# Computed distance to the site's neighbours and substitution energy of sulfur-doped crystals

Let's start with the table. It holds the distance to the site's neighbours and substitution energy of 7 sulfur-doped crystals, all computed with PET-OMAD-S in UPET.

```
crystal       crystal structure                            defect  mean distance to neighbours (Å)  substitution energy (eV)
NiMoP                     P-62m         S-doped, cell of 27 atoms                            2.186                      1.31
Pd3P                       Pnma         S-doped, cell of 32 atoms                            2.428                      1.24
Sc5InN6                    C2/m         S-doped, cell of 24 atoms                            2.431                      1.18
ZrHfCN                      R3m         S-doped, cell of 28 atoms                            2.462                      0.12
NbC                   rock salt         S-doped, cell of 54 atoms                            2.456                      0.11
Hg4Te3Se                  P-43m         S-doped, cell of 32 atoms                            2.585                      0.10
Bi2Sb4Te3Se6                  –  S-doped, sheet, cell of 30 atoms                            2.669                      0.07
```

In general, a larger distance to the site's neighbours comes with a lower substitution energy in this table, with some exceptions. S-doped ZrHfCN and S-doped NbC go against the trend. S-doped ZrHfCN has the larger distance to the site's neighbours of the two (2.462 Å versus 2.456 Å), but its substitution energy of 0.12 eV is higher than the 0.11 eV we get for S-doped NbC. We treat the defects as neutral, and the energies refer to exchanging atoms with the pure elements.